We calculated the maximum lasting d-shell moment, quasiparticle mass enhancement and Sommerfeld coefficient of 10 crystals that contain nitrogen with PBEsol+DMFT in w2dynamics and list the results below. The crystal structures had been relaxed beforehand with r2SCAN. The DMFT results are for the paramagnetic state at 600 K.

| crystal | max. lasting moment of a d shell (μB) | mass enhancement | Sommerfeld coefficient γ (mJ/(K²·mol of atoms)) |
|---|---|---|---|
| HfCuN2 (P3m1) | 0.02 | 1.01 | 1.762 |
| Nb6CN2 (P-31m) | 0.05 | 1.10 | 0.960 |
| WMoN2 (Pmm2) | 0.08 | 1.07 | 1.375 |
| Zr2HfTiN2 (Amm2) | 0.08 | 1.06 | 1.305 |
| ZrHfTiN3 (P3m1) | 0.11 | 1.10 | 0.938 |
| TaMo2N3 (R32) | 0.15 | 1.11 | 1.447 |
| HfTaVN3 (P-6) | 0.18 | 1.18 | 0.868 |
| TiN (WC type) | 0.22 | 1.30 | 4.387 |
| Hf2NbVN4 (Cm) | 0.44 | 1.48 | 0.940 |
| TiV3N4 (Pm-3m) | 0.62 | 1.77 | 3.080 |

Crystals with a larger quasiparticle mass enhancement tend to have a larger maximum lasting d-shell moment as well. The trend does not hold for Nb6CN2 relative to WMoN2. The quasiparticle mass enhancement is larger for Nb6CN2 (1.10) than for WMoN2 (1.07), while the maximum lasting d-shell moment is smaller for Nb6CN2 (0.05 μB) than for WMoN2 (0.08 μB).